For 9 crystals with the hcp structure we computed the lattice parameter c and mean nearest-neighbour distance with MACE-MPA-0 in MACE 0.3.16, and the results are collected in the table.

```
crystal	c (Å)	mean nearest-neighbour distance (Å)
Ca	6.410	3.91
La	6.091	3.74
Gd	5.784	3.57
In	5.576	3.37
Lu	5.521	3.42
Zn	4.985	2.65
Pt	4.741	2.78
Ti	4.684	2.89
Be	3.538	2.20
```

The largest mean nearest-neighbour distance belongs to Ca (3.91 Å), the smallest mean nearest-neighbour distance to Be (2.20 Å). Crystals with a larger lattice parameter c tend to have a larger mean nearest-neighbour distance as well, though this is not a strict rule. The tendency does not hold for Zn and Ti. The lattice parameter c of Zn is larger, 4.985 Å compared with 4.684 Å, but its mean nearest-neighbour distance, 2.65 Å, is smaller than that of Ti, 2.89 Å.